The table lists minimum direct gaps for 15 crystals of space group Cm, calculated with LDA in Quantum ESPRESSO 7.5. The crystal structures were relaxed with r2SCAN beforehand. The mean atomic mass follows directly from the composition and is not a calculation result.

```
crystal        mean atomic mass (u)  minimum direct gap (eV)
AlBN2                          16.5                      2.7
ScAl2B5N8                      16.6                      2.7
B6AsP5                         24.6                      1.2
Si11Ge                         31.8                      0.5
Si2Sn2SO7                      36.5                      0.9
MgSiGeSnN4                     37.5                      1.6
TaNbAl2O8                      38.0                      3.9
YSc4InN6                       39.0                      0.5
Mg5Zn3Se4S4                    47.6                      1.7
Si3Ge3SnC                      54.1                      0.2
Al3GaIn2As3P3                  58.2                      1.1
Zn3Cd5Se4S4                    75.1                      0.5
In6AsP5                        76.6                      0.1
Ge2Sb2Se5                      87.1                      0.2
Ge2SnTe2Se                     99.7                      0.4
```

TaNbAl2O8 has the largest minimum direct gap, at 3.9 eV. In6AsP5 has the smallest, at 0.1 eV. Where the mean atomic mass is higher, the minimum direct gap is usually smaller.

The tendency does not hold for Mg5Zn3Se4S4 compared with Si11Ge. With mean atomic mass values of 47.6 u and 31.8 u, their minimum direct gaps are 1.7 eV and 0.5 eV, so the minimum direct gap of Mg5Zn3Se4S4 is larger. With almost equal mean atomic mass values, 37.5 u for MgSiGeSnN4 and 38.0 u for TaNbAl2O8, the two differ clearly in minimum direct gap: 1.6 eV against 3.9 eV.